## Ionisation energy, electron affinity and minimum direct gap calculated for films that contain potassium

For 9 films that contain potassium, the ionisation energy, electron affinity and minimum direct gap were calculated with LDA, using CP2K 2026.2. The results are given in the table below. Structural relaxation was done in advance with PBE, and these calculations start from the relaxed structures.

| crystal | crystal structure | film | ionisation energy (eV) | electron affinity (eV) | minimum direct gap (eV) |
|---|---|---|---|---|---|
| KSbSe2(001) | P2/c | 6.3 Å | 5.1 | 4.09 | 1.01 |
| K2Pb2SbP(11-20) | P3m1 | 8.9 Å | 3.8 | 3.45 | 0.38 |
| K2NaAlAs2(010) | Ibam | 15.1 Å | 2.2 | 1.48 | 1.00 |
| K2NaCl3(110) | I4/mmm | 12.4 Å | 6.5 | 1.92 | 4.54 |
| K2CdSiSe4(100) | I-4 | 11.3 Å | 5.3 | 3.79 | 1.55 |
| K4ZnP2(11-20) | R-3m | 14.1 Å | 3.0 | 2.62 | 0.36 |
| KIO4(001) | I4_1/a | 6.5 Å | 7.8 | 5.08 | 2.76 |
| KLaTi2O6(100) | I-42m | 11.1 Å | 6.3 | 3.99 | 2.28 |
| Cs2KScCl6(110) | Fm-3m | 11.7 Å | 6.7 | 3.20 | 3.52 |

The minimum direct gap and the ionisation energy mostly move in the same direction. A crystal with a larger minimum direct gap usually also has a higher ionisation energy. Comparing K2NaCl3(110) with KIO4(001) shows an exception. The minimum direct gap of K2NaCl3(110) is larger (4.54 eV against 2.76 eV), while its ionisation energy is lower (6.5 eV against 7.8 eV).

KSbSe2(001) and K2NaAlAs2(010) have nearly the same minimum direct gap (1.01 eV and 1.00 eV), yet their values of ionisation energy differ clearly: 5.1 eV and 2.2 eV. Of the crystals in the table, K2NaCl3(110) has the largest minimum direct gap, at 4.54 eV, and K4ZnP2(11-20) has the smallest, at 0.36 eV.